Computed outward shift of the neighbours and defect formation energy for point defects in crystals that contain arsenic

Listed below are the outward shift of the neighbours and defect formation energy of 12 point defects in crystals that contain arsenic. All values are calculated, with SevenNet-0 as the method and SevenNet as the program.

| crystal | crystal structure | defect | mean outward shift of neighbours (Å) | defect formation energy (eV) |
|---|---|---|---|---|
| Al3AsP2 | P3m1 | As vacancy, cell of 23 atoms | -0.343 | 3.5 |
| Li2Fe2AsP | P4mm | As vacancy, cell of 23 atoms | 0.090 | 3.2 |
| Al2GaAs2P | P3m1 | Al-on-P antisite, cell of 24 atoms | 0.153 | 2.5 |
| Ga2In3As5 | Cm | Ga vacancy (site 2 of 2), cell of 29 atoms | -0.230 | 1.9 |
| Al2AsP | R3m | As-on-Al antisite (next to 1 As and 3 P), cell of 28 atoms | 0.085 | 1.7 |
| Al3As2P | I-4m2 | As-on-Al antisite (next to 4 As), cell of 30 atoms | 0.046 | 1.6 |
| CsCd4As3 | R-3m | Cs vacancy, cell of 31 atoms | -0.037 | 1.6 |
| In4SbAs2P | R3m | As vacancy (site 2 of 2), cell of 31 atoms | -0.446 | 1.5 |
| AlAs | zinc blende | Al-on-As antisite, cell of 32 atoms | 0.081 | 1.3 |
| GaAlAs2 | P2/m | Al vacancy, cell of 31 atoms | 0.278 | 1.3 |
| Al3InAs3P | Pm | In-on-Al antisite (next to 4 As), cell of 32 atoms | 0.141 | 0.7 |
| Rb6AsP | P-6m2 | Rb vacancy (next to 3 As, 1 P and 7 Rb), cell of 23 atoms | -0.183 | 0.2 |

Among all entries, the outward shift of the neighbours is largest for the Al vacancy in GaAlAs2, with 0.278 Å, and smallest for the As vacancy in In4SbAs2P, with -0.446 Å. The data do not show any evident connection between the defect formation energy and the outward shift of the neighbours. Averaged over the 7 crystals that contain aluminium, the outward shift of the neighbours is 0.063 Å. For the remaining crystals the mean is -0.161 Å.

The defect energies are stated for neutral defects, with atoms exchanged with the pure elements.